Table of formation energy and mean nearest-neighbour distance for crystals of space group Cmmm that contain sulfur

Below are calculated formation energy and mean nearest-neighbour distance for 8 crystals of space group Cmmm that contain sulfur. Method: PBE, program: VASP.

```
crystal,formation energy (eV/atom),mean nearest-neighbour distance (Å)
W2MoS9,-0.03,2.34
IrSO,-0.38,2.13
HfSnS4,-0.83,2.52
Mg2Cd2SeS3,-0.90,2.71
VInS2O2,-1.12,2.08
Mg3ZnS4,-1.19,2.59
NbInS2O2,-1.32,2.17
TaInS2O2,-1.37,2.18
```

There is no clear trend linking formation energy to mean nearest-neighbour distance among these crystals. The formation energy runs from -1.37 eV/atom for TaInS2O2 up to -0.03 eV/atom for W2MoS9.